For 8 point defects in crystals that contain chromium, the table gives the outward shift of the neighbours, maximum shift of a host atom and defect formation energy. These are calculated values, obtained with MACE-MPA-0 in MACE.

| crystal | crystal structure | defect | mean outward shift of neighbours (Å) | max. shift of a host atom (Å) | defect formation energy (eV) |
|---|---|---|---|---|---|
| Nb2Cr2CN | P2_1/m | Cr vacancy (next to 1 C), cell of 23 atoms | -0.035 | 0.044 | 2.897 |
| Cr3Ge | Pm-3n | Ge vacancy, cell of 31 atoms | -0.094 | 0.094 | 2.733 |
| CrMoN2 | P6_3/mmc | Cr vacancy, cell of 31 atoms | 0.047 | 0.112 | 0.476 |
| Cr2W2CN | P4mm | C-on-N antisite, cell of 24 atoms | -0.016 | 0.113 | 0.155 |
| CrAl | P4/nmm | Al vacancy, cell of 31 atoms | -0.032 | 0.121 | 1.625 |
| CrWMo2N4 | P3m1 | Cr vacancy, cell of 31 atoms | 0.071 | 0.124 | 0.960 |
| CrMo2N3 | P-6m2 | Mo vacancy, cell of 23 atoms | 0.030 | 0.177 | 0.930 |
| Zr4CrN5 | Immm | Zr vacancy (site 2 of 2), cell of 29 atoms | 0.074 | 0.201 | 3.240 |

As a rule, the outward shift of the neighbours is larger where the maximum shift of a host atom is larger, with some exceptions. One exception is the Al vacancy in CrAl, with a maximum shift of a host atom of 0.121 Å and an outward shift of the neighbours of -0.032 Å, compared with the Cr vacancy in CrMoN2, with a maximum shift of a host atom of 0.112 Å and an outward shift of the neighbours of 0.047 Å. Its maximum shift of a host atom is larger, but its outward shift of the neighbours is smaller. Of all the crystals listed, the Zr vacancy in Zr4CrN5 has the largest maximum shift of a host atom (0.201 Å) and the Cr vacancy in Nb2Cr2CN the smallest (0.044 Å).

The defects are neutral, and their energies are for atoms exchanged with the pure elements.